Below, ionisation energy, electron affinity and minimum direct gap for 11 films that contain antimony. All of it was calculated in GPAW 26.7.0 at the HSE06@PBE level. Before these calculations, the structures had been relaxed with LDA.

| crystal | crystal structure | film | ionisation energy (eV) | electron affinity (eV) | minimum direct gap (eV) |
|---|---|---|---|---|---|
| LiSbSe2(010) | Cm | 8.4 Å | 4.90 | 4.511 | 0.40 |
| B3SbAs2(100) | Imm2 | 6.9 Å | 5.47 | 4.297 | 1.38 |
| NaAg2SbS4(100) | I-42m | 12.1 Å | 6.16 | 4.136 | 2.12 |
| GaBSbAs(11-20) | R3m | 7.6 Å | 5.10 | 3.954 | 1.58 |
| InAlSb2(11-20) | R3m | 11.1 Å | 4.95 | 3.918 | 1.31 |
| Ga2SbAs(110) | – | 9 Å, As at the surface | 4.97 | 3.833 | 1.26 |
| Al2InSb2As(100) | I-4m2 | 8.6 Å | 5.00 | 3.814 | 1.32 |
| In3SbP2(110) | – | 12 Å, Sb at the surface | 4.52 | 3.606 | 1.09 |
| Al4SbAs3(10-10) | – | 14 Å, Sb at the surface | 4.75 | 3.487 | 1.46 |
| Li3Sb(11-20) | P6_3/mmc | 11.4 Å | 4.52 | 3.346 | 1.17 |
| LiZnSb(11-20) | P6_3mc | 4.3 Å | 4.50 | 3.110 | 1.39 |

Looking at electron affinity, the range runs from 3.110 eV for LiZnSb(11-20) up to 4.511 eV for LiSbSe2(010). A larger electron affinity usually comes with a higher ionisation energy here, with some exceptions. Compare LiSbSe2(010) and GaBSbAs(11-20). The electron affinity of LiSbSe2(010) is larger (4.511 eV against 3.954 eV), but its ionisation energy is lower (4.90 eV against 5.10 eV).